Below are 14 films that contain nickel with their density of states near the Fermi level, work function and surface energy. The values come from calculations with LDA, run in SIESTA.

```
crystal,crystal structure,film,DOS within 0.2 eV of the Fermi level (states/eV per atom),work function (eV),surface energy (J/m²)
VNi2(001),Immm,3.8 Å,1.988,4.98,3.654
Ni3Sn2Sb2(001),C2/m,15.1 Å,0.449,4.26,1.088
CoNi(11-20),WC type,4.9 Å,1.484,4.48,3.482
Al2Ni(001),Immm,8.0 Å,0.505,4.07,1.806
ZnNiS4(010),P2_1/c,8.6 Å,0.492,4.94,0.591
NiSb(10-10),NiAs type,3.4 Å,1.113,4.91,1.262
NiSi(001),Pnma,5.6 Å,0.621,4.38,2.455
NiAs2(311),fluorite,8.8 Å,0.508,4.73,1.167
NiGe(100),Pnma,8.0 Å,0.529,4.72,2.325
NiS(10-10),NiAs type,8.8 Å,0.718,5.38,0.930
FeNi(110),P4/mmm,5.2 Å,1.032,4.64,3.373
FeCoNi(010),Imm2,8.7 Å,1.281,4.67,3.382
Ni6Pt(100),C2/m,5.0 Å,1.820,4.76,3.300
CoNi2Pd3(100),C2/m,6.4 Å,1.389,5.29,2.086
```

In general, the higher the density of states near the Fermi level, the higher the surface energy. Compare NiS(10-10) and Al2Ni(001). The density of states near the Fermi level is higher for NiS(10-10) (0.718 states/eV per atom) than for Al2Ni(001) (0.505 states/eV per atom). The surface energy is lower for NiS(10-10) (0.930 J/m²) than for Al2Ni(001) (1.806 J/m²). NiSb(10-10) and NiSi(001) break the tendency too. NiSb(10-10) has the higher density of states near the Fermi level, 1.113 states/eV per atom against 0.621 states/eV per atom. Yet its surface energy is lower: 1.262 J/m² against 2.455 J/m². The mean surface energy is 2.983 J/m² for the 3 crystals that contain cobalt and 1.996 J/m² for the rest. Of these crystals, VNi2(001) has the highest surface energy, at 3.654 J/m². ZnNiS4(010) has the lowest surface energy, at 0.591 J/m².